The band gap, electron affinity, surface energy and ionisation energy of 10 films that contain cadmium are listed below. They were computed with the unnamed code, using PBE.

```
crystal,crystal structure,film,band gap (eV),electron affinity (eV),surface energy (J/m²),ionisation energy (eV)
Cd2Hg3Te3Se2(010),Cm,9.2 Å,0.84,4.403,0.14,5.24
Cd2HgTe2Se(010),Imm2,9.2 Å,0.95,4.290,0.16,5.24
MgCd3HgTe5(100),Imm2,4.7 Å,1.61,3.760,0.17,5.37
Zn3CdSe2S2(11-20),P3m1,10.0 Å,1.71,4.034,0.22,5.74
Cd5Se4S(100),Imm2,4.3 Å,1.92,3.882,0.23,5.81
MgCdTe2(11-20),R3m,11.6 Å,1.73,3.796,0.26,5.53
Zn3CdS4(11-20),P3m1,3.9 Å,2.68,3.508,0.26,6.18
ZrCdSeC(11-20),P3m1,6.0 Å,1.02,2.528,0.41,3.55
BaCdPF(100),P4/nmm,10.9 Å,1.03,2.676,0.60,3.71
Mg2ZnCdO4(010),Amm2,16.0 Å,0.98,4.617,0.88,5.60
```

The band gap is largest for Zn3CdS4(11-20), with 2.68 eV. It is smallest for Cd2Hg3Te3Se2(010), with 0.84 eV. As a tendency, the band gap is larger in crystals whose ionisation energy is higher. This does not hold for every pair. Cd2Hg3Te3Se2(010) and ZrCdSeC(11-20) go against this tendency. The ionisation energy of Cd2Hg3Te3Se2(010) is higher, 5.24 eV against 3.55 eV. Yet its band gap is smaller, 0.84 eV against 1.02 eV. The band gap averages 2.10 eV over the 3 crystals that contain sulfur. Over the rest it averages 1.17 eV. MgCdTe2(11-20) and Mg2ZnCdO4(010) are close in ionisation energy (5.53 eV, 5.60 eV). They differ clearly in band gap (1.73 eV, 0.98 eV).